The mean nearest-neighbour distance, elastic constant C33 and bulk modulus of 15 crystals that contain indium appear in the table that follows. They come from calculations with PBE, carried out in GPAW 26.7.0. Unlike the other columns, the mean atomic mass needs no calculation beyond the formula itself.

| crystal | mean nearest-neighbour distance (Å) | mean atomic mass (u) | C33 (GPa) | bulk modulus (GPa) |
|---|---|---|---|---|
| InF3 (R-3c) | 2.0980 | 42.95 | 65 | 19.6 |
| LiInTe2 (P-4m2) | 2.7766 | 94.24 | 32 | 25.7 |
| Ga2InSb3 (P6_3mc) | 2.7218 | 103.26 | 91 | 42.3 |
| Ga2InSb3 (I-4m2) | 2.7271 | 103.26 | 67 | 42.8 |
| InP (R-3m) | 2.4127 | 72.90 | 131 | 53.3 |
| AlIn2As3 (I-4m2) | 2.5831 | 80.23 | 80 | 54.8 |
| AlGaIn2As4 (P-42m) | 2.5431 | 78.25 | 84 | 55.5 |
| Ga2InAs3 (P6_3mc) | 2.5288 | 79.84 | 124 | 56.5 |
| AlIn2As2P (I-4m2) | 2.5400 | 72.91 | 87 | 58.9 |
| YInAg (I4mm) | 3.0335 | 103.87 | 93 | 61.7 |
| AlIn2P3 (I-4m2) | 2.4852 | 58.26 | 98 | 67.4 |
| In2O3 (P-3m1) | 2.1735 | 55.53 | 75 | 103.8 |
| YInN2 (P4/mmm) | 2.4067 | 57.94 | 270 | 152.7 |
| Sc2InN3 (P-3m1) | 2.2672 | 41.13 | 369 | 188.8 |
| ScGaInN3 (P3m1) | 2.2297 | 45.25 | 380 | 191.4 |

Of all the crystals listed, ScGaInN3 has the highest bulk modulus (191.4 GPa) and InF3 the lowest (19.6 GPa). Crystals with a higher bulk modulus tend, on the whole, to have a higher elastic constant C33 as well. Compare In2O3 with InP: In2O3 has the higher bulk modulus, 103.8 GPa as against 53.3 GPa, and yet its elastic constant C33 (75 GPa) is lower than that of InP (131 GPa).